The following 6 point defects in crystals that contain oxygen are shown with change in volume per atom, maximum atomic spin moment and density of states near the Fermi level. The calculations used r2SCAN and were run in the unnamed plane-wave code.

```
crystal	crystal structure	defect	change in volume (%)	max. spin moment of an atom (μB)	DOS within 0.4 eV of the Fermi level (states/eV per atom)
TiRuPb2O6	I4/m	16.7% F	6.1	0.6	0.224
TiRuO4	Cmmm	In-doped, cell of 24 atoms	2.9	1.3	0.249
Cu4O3	I4_1/amd	Cl-doped, cell of 28 atoms	5.9	0.6	0.265
MnFe2O4	spinel	Pt-doped, cell of 28 atoms	1.0	4.3	0.289
V2O3	R-3c	Cd-doped, cell of 40 atoms	1.4	1.7	0.415
VO2	rutile	25% Se	23.6	1.1	0.423
```

At 23.6 %, the change in volume per atom of VO2 with 25% Se is the largest here. The change in volume per atom of Pt-doped MnFe2O4, 1.0 %, is the smallest. In general, the larger the change in volume per atom, the smaller the maximum atomic spin moment. An exception is VO2 with 25% Se. It has a larger change in volume per atom than Cl-doped Cu4O3 (23.6 % and 5.9 %), yet a larger maximum atomic spin moment (1.1 μB and 0.6 μB).